## Screening of point defects in crystals that contain selenium: density of states near the Fermi level, defect formation energy and maximum atomic spin moment

Listed below are the density of states near the Fermi level, defect formation energy and maximum atomic spin moment of 6 point defects in crystals that contain selenium, as obtained from calculations at the PBE+D3(BJ) level with the unnamed plane-wave code.

```json
[
  {"crystal": "ScVSe2S2", "crystal structure": "P3m1", "defect": "S-on-Se antisite (next to 3 Sc), cell of 24 atoms", "DOS within 0.4 eV of the Fermi level (states/eV per atom)": 0.52, "defect formation energy (eV)": -0.017, "max. spin moment of an atom (μB)": 0.8},
  {"crystal": "VWSe2S2", "crystal structure": "P3m1", "defect": "Se-on-S antisite (next to 3 V), cell of 24 atoms", "DOS within 0.4 eV of the Fermi level (states/eV per atom)": 0.29, "defect formation energy (eV)": 0.515, "max. spin moment of an atom (μB)": 0.7},
  {"crystal": "VSnSe4", "crystal structure": "P2/m", "defect": "Sn-on-V antisite, cell of 24 atoms", "DOS within 0.4 eV of the Fermi level (states/eV per atom)": 0.52, "defect formation energy (eV)": 1.141, "max. spin moment of an atom (μB)": 1.2},
  {"crystal": "V2TeSeS2", "crystal structure": "P3m1", "defect": "S vacancy (site 3 of 4), cell of 35 atoms", "DOS within 0.4 eV of the Fermi level (states/eV per atom)": 0.67, "defect formation energy (eV)": 1.916, "max. spin moment of an atom (μB)": 0.8},
  {"crystal": "VSe2", "crystal structure": "CdI2 type", "defect": "V vacancy, +1.5% biaxial strain in the (0001) plane, cell of 23 atoms", "DOS within 0.4 eV of the Fermi level (states/eV per atom)": 0.65, "defect formation energy (eV)": 3.429, "max. spin moment of an atom (μB)": 0.6},
  {"crystal": "Nb3VSe8", "crystal structure": "P3m1", "defect": "Nb vacancy (site 1 of 3), cell of 35 atoms", "DOS within 0.4 eV of the Fermi level (states/eV per atom)": 0.66, "defect formation energy (eV)": 4.535, "max. spin moment of an atom (μB)": 0.8}
]
```

The highest density of states near the Fermi level in the table belongs to the S vacancy in V2TeSeS2, with 0.67 states/eV per atom. At the other end of the range lies the Se-on-S antisite in VWSe2S2, with 0.29 states/eV per atom. A positive relation between defect formation energy and density of states near the Fermi level is apparent. Crystals whose defect formation energy is higher generally have a higher density of states near the Fermi level, though not in every case. The Se-on-S antisite in VWSe2S2 and the S-on-Se antisite in ScVSe2S2 go against this tendency. The Se-on-S antisite in VWSe2S2 has the higher defect formation energy of the two (0.515 eV against −0.017 eV). Yet its density of states near the Fermi level is lower: 0.29 states/eV per atom against 0.52 states/eV per atom. All defects are taken as neutral. Their energies are given for atoms exchanged with the pure elements.